Calculations with SevenNet-l3i5 in SevenNet have given us the formation energy and mean nearest-neighbour distance of 16 crystals of space group Pmmm, which are set out in the table below. The mean atomic mass depends only on the formula, so it is not an outcome of the calculations.

| crystal | mean atomic mass (u) | formation energy (eV/atom) | mean nearest-neighbour distance (Å) |
|---|---|---|---|
| Zr2TiVC4 | 41.2 | -0.59 | 2.2464 |
| TiAl4CoNi2 | 41.5 | -0.56 | 2.5006 |
| Al8Co3Ru5 | 56.1 | -0.67 | 2.5492 |
| Sn2Pb2N3F3 | 75.1 | -0.58 | 2.2649 |
| CoNiMo2 | 77.4 | 0.05 | 2.5793 |
| MnNi2Pt | 91.9 | -0.09 | 2.5521 |
| FeCoNiPd | 70.0 | 0.00 | 2.5541 |
| Zr3SiO8 | 35.8 | -2.81 | 2.0703 |
| Al4CoNi2Cu | 43.5 | -0.56 | 2.4957 |
| Al7Co4Rh | 44.0 | -0.43 | 2.4184 |
| HfSiGe2O8 | 40.0 | -2.20 | 1.8912 |
| Nb2CN | 53.0 | -0.74 | 2.2052 |
| ZnAlCuAs2 | 61.2 | 0.12 | 2.5711 |
| Ti2CoCu2Pt2Ru | 96.6 | -0.47 | 2.6108 |
| AlCuAgPt | 98.4 | -0.40 | 2.6433 |
| CoNiPtW | 124.1 | -0.16 | 2.5741 |

- The mean nearest-neighbour distance ranges from 1.8912 Å for HfSiGe2O8 up to 2.6433 Å for AlCuAgPt.
- There is a general tendency for the mean atomic mass to be higher where the mean nearest-neighbour distance is larger, even if not every crystal follows it.
- Against this trend, TiAl4CoNi2 combines a larger mean nearest-neighbour distance than Sn2Pb2N3F3 (2.5006 Å versus 2.2649 Å) with a mean atomic mass that is lower (41.5 u versus 75.1 u).
- The mean atomic mass of ZnAlCuAs2 and of CoNiPtW differs clearly (61.2 u and 124.1 u) even though their mean nearest-neighbour distance is nearly identical (2.5711 Å and 2.5741 Å).

These results leave open whether every one of the crystals can be produced, since some of them exist only as calculated structures.